**Table of maximum shift of a host atom, outward shift of the neighbours and density of states near the Fermi level: silicon vacancies in crystals that contain silicon**

Listed below are maximum shift of a host atom, outward shift of the neighbours and density of states near the Fermi level of 11 silicon vacancies in crystals that contain silicon. All values were calculated with PBE using VASP.

| crystal | crystal structure | defect | max. shift of a host atom (Å) | mean outward shift of neighbours (Å) | DOS within 0.4 eV of the Fermi level (states/eV per atom) |
|---|---|---|---|---|---|
| Ti3TaSi4 | Pmmm | Si vacancy (site 2 of 2), cell of 31 atoms | 0.10 | −0.034 | 0.678 |
| NbWMoSi6 | Imm2 | Si vacancy (next to 2 Mo, 2 Nb, 5 Si and 1 W), cell of 26 atoms | 0.11 | −0.005 | 0.396 |
| NiSi | P2_13 | Si vacancy, cell of 31 atoms | 0.11 | 0.072 | 0.364 |
| TaSi2 | P6_422 | Si vacancy, cell of 26 atoms | 0.12 | −0.025 | 0.308 |
| NiPtIr2Si4 | Pm | Si vacancy (site 3 of 4), cell of 31 atoms | 0.13 | −0.024 | 0.302 |
| HfTi2TaSi8 | Pm | Si vacancy (site 3 of 8), cell of 23 atoms | 0.14 | −0.023 | 0.306 |
| W3MoSi8 | Immm | Si vacancy (site 2 of 3), cell of 35 atoms | 0.15 | −0.034 | 0.296 |
| Zr2HfTiSi8 | Cm | Si vacancy (site 2 of 6), cell of 23 atoms | 0.30 | −0.062 | 0.298 |
| Si2GeC | P6_3mc | Si vacancy (4-fold site), cell of 31 atoms | 0.40 | 0.120 | 0.177 |
| HfTiTa2Si8 | Pm | Si vacancy (site 5 of 8), cell of 23 atoms | 0.40 | −0.079 | 0.312 |
| Si8GeC7 | Pm | Si vacancy (site 4 of 8), cell of 31 atoms | 0.45 | 0.305 | 0.133 |

Density of states near the Fermi level ranges from 0.133 states/eV per atom for the Si vacancy in Si8GeC7 to 0.678 states/eV per atom for the Si vacancy in Ti3TaSi4. Maximum shift of a host atom and density of states near the Fermi level tend to move in opposite directions in this table. An exception is the Si vacancy in HfTiTa2Si8. Its maximum shift of a host atom, 0.40 Å, is larger than that of the Si vacancy in NiPtIr2Si4, 0.13 Å, but its density of states near the Fermi level, 0.312 states/eV per atom, is higher than the 0.302 states/eV per atom of the Si vacancy in NiPtIr2Si4. The 4 crystals that contain tantalum have a mean density of states near the Fermi level of 0.401 states/eV per atom, the others one of 0.281 states/eV per atom.